## Surface energy and mean nearest-neighbour distance of films with (001) faces that contain oxygen

Here are 12 films with (001) faces that contain oxygen. For each one the table gives the surface energy and mean nearest-neighbour distance. These are calculated values, from SevenNet-0 runs in SevenNet 0.13.0.

| crystal | crystal structure | film | surface energy (J/m²) | mean nearest-neighbour distance (Å) |
|---|---|---|---|---|
| SiO2(001) | P4_12_12 | 7.1 Å | 1.905 | 1.589 |
| ZrTiO4(001) | P2_1 | 10.3 Å | 1.970 | 1.974 |
| BiAsO4(001) | I4_1/a | 11.6 Å | 0.438 | 1.845 |
| CaO(001) | rock salt | 9.6 Å | 0.596 | 2.353 |
| YO(001) | rock salt | 7.2 Å | 0.696 | 2.408 |
| TaInO4(001) | P2/c | 10.3 Å | 1.130 | 1.955 |
| ZrO2(001) | P2_1/c | 7.8 Å | 1.159 | 2.026 |
| Mg2ZnO3(001) | Immm | 9.1 Å | 1.992 | 2.055 |
| AlGaO3(001) | C2/m | 22.2 Å | 1.085 | 1.810 |
| YNbO4(001) | P2/c | 5.3 Å | 0.750 | 1.953 |
| TaNO(001) | P2_1/c | 5.1 Å | 1.260 | 1.927 |
| GeO2(001) | Pbcn | 9.6 Å | 1.004 | 1.808 |

The largest mean nearest-neighbour distance belongs to YO(001), with 2.408 Å. The smallest mean nearest-neighbour distance belongs to SiO2(001), with 1.589 Å. These crystals show no clear relation between mean nearest-neighbour distance and surface energy. A near match in mean nearest-neighbour distance (1.974 Å for ZrTiO4(001), 1.955 Å for TaInO4(001)) does not mean a near match in surface energy. Here it is 1.970 J/m² against 1.130 J/m².